The volume per atom, maximum zone-centre phonon frequency without LO shift and elastic constant C13 of 15 crystals that contain molybdenum appear in the table that follows. They come from calculations with PET-OMAD-S, carried out in UPET. We should add that the mean atomic mass comes from the formula of each crystal rather than from the calculations.

| crystal | structure | volume per atom (Å³) | max. phonon at Γ, no LO shift (cm⁻¹) | C13 (GPa) | mean atomic mass (u) |
|---|---|---|---|---|---|
| Al2W5Mo | P-4m2 | 15.2 | 344.1 | 127.03 | 133.64 |
| TaWMoAs3 | P3m1 | 16.2 | 290.6 | 167.83 | 114.25 |
| W3MoN4 | P-6m2 | 10.0 | 537.9 | 281.47 | 87.94 |
| TaW2MoN4 | P3m1 | 11.9 | 726.3 | 257.31 | 87.58 |
| Hf3MoN4 | P-6m2 | 10.9 | 617.8 | 181.86 | 85.93 |
| TiMo2 | I4/mmm | 15.3 | 275.1 | 132.53 | 79.92 |
| TaMoN2 | P-6m2 | 10.3 | 574.7 | 210.03 | 76.23 |
| WMo2C3 | P-6m2 | 10.2 | 723.8 | 188.17 | 68.63 |
| TiAlMo2 | P4/mmm | 15.3 | 361.8 | 92.41 | 66.69 |
| MoP | WC type | 14.1 | 401.2 | 185.65 | 63.46 |
| Ba3Mo2O7 | I4/mmm | 14.3 | 550.0 | 87.29 | 59.66 |
| SrMoS4 | I4_1/a | 24.8 | 490.4 | 28.30 | 51.97 |
| TiMoC | P3m1 | 12.3 | 671.6 | 123.97 | 51.94 |
| TiMo3CN3 | P3m1 | 9.8 | 695.7 | 195.08 | 48.72 |
| Ti3Mo3P4C2 | P-3m1 | 13.0 | 567.0 | 161.06 | 48.28 |

Of all the crystals listed, W3MoN4 has the highest elastic constant C13 (281.47 GPa) and SrMoS4 the lowest (28.30 GPa). As a general tendency, where the volume per atom is larger, the elastic constant C13 is lower. Compare TaWMoAs3 with Ba3Mo2O7. The volume per atom of TaWMoAs3 is larger (16.2 Å³ against 14.3 Å³), while its elastic constant C13 is higher (167.83 GPa against 87.29 GPa).